Below are 8 point defects in crystals that contain indium. We calculated their maximum atomic spin moment and gap between filled and empty levels with r2SCAN, using GPAW.

| crystal | crystal structure | defect | max. spin moment of an atom (μB) | gap between filled and empty levels (eV) |
|---|---|---|---|---|
| YInN2 | Cmmm | 6.25% C | 0.2 | 0.19 |
| KInTe2 | I4/mcm | K-on-In antisite, cell of 32 atoms | 0.1 | 0.00 |
| Al2GaInS6 | R3 | Hg-doped, cell of 30 atoms | 0.1 | 0.00 |
| AlIn2N3 | P3m1 | Hg-doped, cell of 24 atoms | 0.2 | 0.00 |
| InS | – | 25% P, sheet | 0.2 | 0.07 |
| Al4InN5 | R-3m | N interstitial, cell of 41 atoms | 0.1 | 0.00 |
| ScInO3 | R-3 | In vacancy, cell of 39 atoms | 0.4 | 0.71 |
| In3AsP2 | Pmm2 | As interstitial, cell of 25 atoms | 0.2 | 0.08 |

Take the 3 crystals that contain aluminium. On average, their gap between filled and empty levels is 0.00 eV. The other crystals average 0.21 eV. Crystals with a larger maximum atomic spin moment tend to have a larger gap between filled and empty levels as well.